Project table of crystals of space group P4/mmm that contain iridium with minimum optical phonon frequency, elastic constant C13 and elastic constant C11

This table holds the minimum optical phonon frequency, elastic constant C13 and elastic constant C11 for 12 crystals of space group P4/mmm that contain iridium. None of it is measured: the numbers were computed with MACE-MPA-0, using MACE.

| crystal | min. optical phonon at Γ (cm⁻¹) | C13 (GPa) | C11 (GPa) |
|---|---|---|---|
| Ti4Ni3Ir | -78 | 153.76 | 147.68 |
| NiIrSn4 | 70 | 63.95 | 121.83 |
| Nb4Cu3Ir | 75 | 157.56 | 253.10 |
| Al6RhIr5 | 53 | 198.21 | 368.02 |
| Ti4Au3Ir | -77 | 119.74 | 138.81 |
| PtIrW6 | 56 | 251.36 | 349.56 |
| CuIr | 144 | 186.00 | 355.96 |
| AlCu2Ir | 144 | 180.31 | 133.44 |
| Ti4NiIr5 | 45 | 152.18 | 163.55 |
| Cu2AgIr | -28 | 152.11 | 279.13 |
| AlGaIr2 | 88 | 217.70 | 325.48 |
| FeCoIr6 | 93 | 227.86 | 521.88 |

There is a rough trend in the table: a higher elastic constant C13 mostly comes with a higher elastic constant C11. For AlCu2Ir and Cu2AgIr the rule breaks down. The elastic constant C13 is 180.31 GPa for AlCu2Ir and 152.11 GPa for Cu2AgIr, while the elastic constant C11 is 133.44 GPa for AlCu2Ir and 279.13 GPa for Cu2AgIr, so the elastic constant C11 of AlCu2Ir is lower. A further exception comes from comparing PtIrW6 with Al6RhIr5. For elastic constant C13, PtIrW6 reaches 251.36 GPa and Al6RhIr5 reaches 198.21 GPa, so the elastic constant C13 of PtIrW6 is higher. Even so, the elastic constant C11 of PtIrW6 (349.56 GPa) is lower than that of Al6RhIr5 (368.02 GPa).

Phonon frequencies below zero in this table are imaginary frequencies. They mean the structure is not stable in this form, so do not treat it as a finished result.